Density, formation energy and mean nearest-neighbour distance across a set of crystals that contain aluminium

Calculations with PET-MAD-S 1.6 in UPET 0.3.1 provide the density, formation energy and mean nearest-neighbour distance of the 11 crystals that contain aluminium gathered in the table below. The mean atomic mass in the table is not a result of the calculations but follows directly from the chemical formula.

\begin{tabular}{lrrrr}
\hline
crystal & density (g/cm³) & formation energy (eV/atom) & mean atomic mass (u) & mean nearest-neighbour distance (Å) \\
\hline
Al2BiAs (P3m1) & 5.118 & -0.2221 & 84.47 & 2.5460 \\
AlGa4InAs6 (C222) & 5.079 & -0.4514 & 72.52 & 2.4727 \\
AlIn3P4 (Pmmm) & 5.047 & 0.1362 & 61.92 & 2.6947 \\
ZnAl (CsCl type) & 4.950 & 0.1436 & 46.18 & 2.7200 \\
Al2Ga2InAs5 (R3m) & 4.735 & -0.4826 & 68.28 & 2.4709 \\
Al5GaSb5As (Pmm2) & 4.350 & -0.3012 & 74.03 & 2.6057 \\
Al2Ga2PN3 (Pm) & 4.323 & -0.8206 & 33.30 & 1.9825 \\
AlCuSeS (P-4) & 4.201 & -0.8678 & 50.39 & 2.3252 \\
Al2GaInP4 (P-4m2) & 3.473 & -0.5775 & 45.30 & 2.3953 \\
SrAl4 (I4/mmm) & 2.927 & -0.2607 & 39.11 & 2.7970 \\
CaAlSi (P-6m2) & 2.363 & -0.4482 & 31.72 & 2.7002 \\
\hline
\end{tabular}

A tendency can be seen between the two properties, in that a higher mean atomic mass usually comes with a higher density. A departure from this tendency is seen for Al5GaSb5As and AlIn3P4. Of the two, Al5GaSb5As has the higher mean atomic mass, 74.03 u compared with 61.92 u, whereas its density, 4.350 g/cm³, is lower than the 5.047 g/cm³ of AlIn3P4. That Al5GaSb5As is less dense than AlIn3P4 despite its heavier atoms follows from the room those atoms occupy. The volume per atom is 28.259 Å³ for Al5GaSb5As, compared with 20.371 Å³ for AlIn3P4, and because density equals mean atomic mass over volume per atom, this is the whole reason. A similar mean atomic mass does not imply a similar density, as ZnAl and Al2GaInP4 show: their mean atomic masses of 46.18 u and 45.30 u nearly coincide, while their densities are 4.950 g/cm³ and 3.473 g/cm³. The densities range from 2.363 g/cm³ for CaAlSi up to 5.118 g/cm³ for Al2BiAs. Grouping the crystals shows a mean density of 4.821 g/cm³ for the 4 that contain arsenic, set against 3.898 g/cm³ for all the others.